The table lists the volume per atom and band gap of 8 crystals that contain potassium, all calculated with PBE in GPAW.

```
crystal	volume per atom (Å³)	band gap (eV)
RbK3Te4Se (Imm2)	43.4	0.9
K6CdTe4 (P6_3mc)	41.4	1.7
K2ICl (P4/mmm)	40.2	4.2
CsK3Cd2Hg2Sb4 (Pm)	37.6	0.0
KAu2 (P6_3/mmc)	23.8	0.0
K2AlF5 (P4/mmm)	16.8	6.4
KLaZr2O6 (Pmma)	14.1	3.4
KB2C6 (Amm2)	13.9	0.0
```

Across this set, the volume per atom does not follow the band gap in any clear way. The band gaps here come from PBE, which usually gives values smaller than measured.